Listed below are 10 crystals of space group P6_3/mmc, each with its Debye temperature, mean nearest-neighbour distance and bulk modulus, all calculated with PET-MAD-S 1.6 as implemented in UPET.

```
crystal   elastic Debye temperature (K)  mean nearest-neighbour distance (Å)  bulk modulus (GPa)
ScAl3C3                           918.9                               2.0638                 153
Ti2Al3C4                          910.9                               2.0424                 174
Ti4SiC3                           790.1                               2.1882                 191
Ta4SiC3                           414.7                               2.2628                 218
Ta2CS                             397.8                               2.3039                 192
Li2MgSn                           325.3                               2.8112                  32
Mg3Sn                             257.8                               3.1445                  47
ScZnAu                            249.7                               2.7090                 102
NaAgAs                            241.0                               2.8032                  55
NaAuSe                            152.7                               2.7938                  41
```

As a rule, though with some exceptions, the crystals with a higher Debye temperature are those with a smaller mean nearest-neighbour distance. Mg3Sn departs from this tendency. Its Debye temperature is higher than that of NaAuSe (257.8 K against 152.7 K), yet its mean nearest-neighbour distance is larger (3.1445 Å against 2.7938 Å). Of the crystals in the table, 5 contain carbon. Their mean Debye temperature is 686.5 K, while that of the remaining crystals is 245.3 K.